Below are calculated values of the volume per atom and Poisson's ratio for 9 crystals that contain cobalt. The method is PET-OMat-S, and the program is UPET 0.3.1.

```
crystal                volume per atom (Å³)  Poisson's ratio
Li3CoF6 (R-3)                          10.2            0.310
Co4Ni3Cu5 (Pmm2)                       11.2            0.330
TiNbCo6 (P4/mmm)                       11.8            0.280
CoF2 (rutile)                          12.1            0.333
TiMnCo4Sn2 (P4/mmm)                    13.8            0.290
MnCoAs (half-Heusler)                  14.0            0.331
Nb2CoNi (Pmmm)                         14.3            0.403
CoCuAg2 (R3m)                          14.7            0.359
LiAlCo4Se8 (F-43m)                     19.0            0.336
```

The Poisson's ratio of Nb2CoNi is 0.403, the highest in the table. The Poisson's ratio of TiNbCo6 is 0.280, the lowest. Crystals with a larger volume per atom mostly have a higher Poisson's ratio as well. There are exceptions. Compare TiNbCo6 with Li3CoF6. The volume per atom is larger for TiNbCo6 (11.8 Å³) than for Li3CoF6 (10.2 Å³). Still, the Poisson's ratio of TiNbCo6 is lower, at 0.280 against 0.310. The same holds for TiMnCo4Sn2 and Co4Ni3Cu5. The volume per atom of TiMnCo4Sn2 is 13.8 Å³, and that of Co4Ni3Cu5 is 11.2 Å³. So TiMnCo4Sn2 has the larger volume per atom. But the Poisson's ratio of TiMnCo4Sn2 is lower, with 0.290 against 0.330.